### Young's modulus, longitudinal speed of sound and transverse speed of sound for a set of crystals of space group Aem2

The following table gives the calculated Young's modulus, longitudinal speed of sound and transverse speed of sound for each of 17 crystals of space group Aem2. All values were obtained with MACE-MPA-0 in MACE.

```
crystal,Young's modulus (GPa),longitudinal speed of sound (km/s),transverse speed of sound (km/s)
ScAlGaBN4,218.8,8.36,4.450
Mg2SiSnN4,173.6,7.35,4.046
La2TeSO2,81.6,4.53,2.247
MgSnSeC,75.1,4.78,2.465
Zn2GaAgS4,64.7,4.78,2.385
CuInS2,56.1,4.35,2.134
ZnCu2GeTe4,46.0,3.44,1.748
CsErSe3S,45.9,3.37,1.797
AlGa,43.5,4.40,1.976
ZnAg2SnS4,39.3,3.88,1.761
Mg2ZnHgTe3Se,39.2,3.39,1.719
CaCu2GeTe4,36.0,2.99,1.627
In2CdTe2Se2,32.7,2.82,1.558
AlInAg2Se4,32.3,3.38,1.518
TiZnCu2Te4,31.3,3.23,1.445
ZnCdSn2Sb4,31.0,3.14,1.437
ZnCu2PbTe4,23.1,2.75,1.164
```

A general tendency may be observed here: the higher the Young's modulus, the higher, as a rule, the transverse speed of sound. The tendency does not hold in every case. Compare ZnCu2GeTe4 and AlGa: the former has the higher Young's modulus (46.0 GPa against 43.5 GPa), but its transverse speed of sound is lower (1.748 km/s against 1.976 km/s). If we separate the 3 crystals that contain gallium from the rest, we find a mean Young's modulus of 109.0 GPa for them and of 53.1 GPa for the others. The Young's modulus ranges from 23.1 GPa for ZnCu2PbTe4 to 218.8 GPa for ScAlGaBN4.